This table holds transverse speed of sound and elastic constant C11 of 8 crystals that contain nitrogen, all worked out by calculation in MACE 0.3.16 with MACE-MPA-0.

| crystal | transverse speed of sound (km/s) | C11 (GPa) |
|---|---|---|
| ZrHfNb2N4 (P3m1) | 4.3 | 559.8 |
| NbMoN (P3m1) | 1.9 | 364.2 |
| TaNb4N5 (P-6m2) | 4.3 | 660.6 |
| In2PN (P3m1) | 2.3 | 126.9 |
| LuTiN2 (P4/mmm) | 4.2 | 429.0 |
| Hf8B3NO4 (R-3m) | 2.6 | 280.4 |
| Cr3WN4 (P-6m2) | 3.8 | 459.9 |
| FeN (rock salt) | 2.8 | 150.4 |

Of the crystals listed, TaNb4N5 has the highest elastic constant C11 (660.6 GPa). The lowest belongs to In2PN (126.9 GPa). A higher elastic constant C11 tends to go with a higher transverse speed of sound, though not in every case.

NbMoN goes against this. Its elastic constant C11 is higher than that of FeN (364.2 GPa against 150.4 GPa), yet its transverse speed of sound is lower (1.9 km/s against 2.8 km/s). Taking the 3 crystals that contain niobium, the elastic constant C11 averages 528.2 GPa, against 289.3 GPa for the remainder.